# Densities of states near the Fermi level of crystals that contain nickel

This table holds densities of states near the Fermi level for 12 crystals that contain nickel. The calculations used PBEsol as implemented in CP2K. The relaxed structures come from r2SCAN. Unlike the other columns, the mean atomic mass follows directly from the formula.

| crystal | structure | DOS within 0.2 eV of the Fermi level (states/eV per atom) | mean atomic mass (u) |
|---|---|---|---|
| NiPdGe2 | P2_1/m | 0.345 | 78 |
| AlGaNi2 | P4/mmm | 0.432 | 54 |
| CoNiSi2 | Pmn2_1 | 0.331 | 43 |
| LuNi2Ge2 | I4/mmm | 0.640 | 88 |
| CoNiIrSi6 | Imm2 | 0.280 | 53 |
| Ni3PtSi3Ge | Pm | 0.299 | 66 |
| NiRu2 | P-62m | 1.150 | 87 |
| NiPdSi2 | P2_1 | 0.297 | 55 |
| Ni3Mo | Pmmn | 0.789 | 68 |
| Hf2Al3Ni | R-3m | 0.846 | 83 |
| AlNi2Cu | P4/mmm | 0.248 | 52 |
| HfNiPd2Si4 | Pm | 0.503 | 70 |

The highest density of states near the Fermi level is found for NiRu2 (1.150 states/eV per atom), the lowest density of states near the Fermi level for AlNi2Cu (0.248 states/eV per atom). The mean atomic mass and the density of states near the Fermi level mostly go together: a higher mean atomic mass usually means a higher density of states near the Fermi level.

NiPdGe2 is an exception. Its mean atomic mass is higher than that of Ni3Mo (78 u against 68 u), but its density of states near the Fermi level is lower (0.345 states/eV per atom against 0.789 states/eV per atom). Of the crystals, 5 contain silicon. Their mean density of states near the Fermi level is 0.342 states/eV per atom, against 0.636 states/eV per atom for the others. With 88 u and 87 u, LuNi2Ge2 and NiRu2 are nearly equal in mean atomic mass. Their density of states near the Fermi level is not: 0.640 states/eV per atom versus 1.150 states/eV per atom.